### Results for crystals of three elements: density, bulk modulus and mean nearest-neighbour distance

Here we have 6 crystals of three elements. Their density, bulk modulus and mean nearest-neighbour distance were computed with WC, using SIESTA. The formula alone gives the mean atomic mass, so that column does not depend on the calculations.

| crystal | density (g/cm³) | bulk modulus (GPa) | mean atomic mass (u) | mean nearest-neighbour distance (Å) |
|---|---|---|---|---|
| Tl2BrCl (R-3m) | 6.5 | 24.22 | 131.03 | 3.201 |
| Pb4Se3S (Pm-3m) | 8.0 | 56.34 | 137.22 | 3.050 |
| Ca3PbO (Pm-3m) | 5.1 | 58.62 | 68.69 | 2.603 |
| Sr3PbO4 (Pm-3m) | 6.5 | 97.80 | 66.76 | 2.573 |
| Sn2SeO3 (R-3m) | 5.8 | 74.60 | 60.73 | 2.229 |
| Li2NbF6 (P-31m) | 3.7 | 58.04 | 24.53 | 1.997 |

Of all entries, Pb4Se3S has the highest density, at 8.0 g/cm³, and Li2NbF6 the lowest, at 3.7 g/cm³. If you compare crystals two at a time, the one with the higher density mostly also has the higher mean atomic mass. Look at Sr3PbO4 and Ca3PbO to see that the rule is not strict: Sr3PbO4 has a higher density (6.5 g/cm³ against 5.1 g/cm³), but a lower mean atomic mass (66.76 u against 68.69 u). The volume per atom is 22.220 Å³ for Ca3PbO and 17.039 Å³ for Sr3PbO4. This extra room is what makes Ca3PbO the less dense crystal, despite its heavier atoms.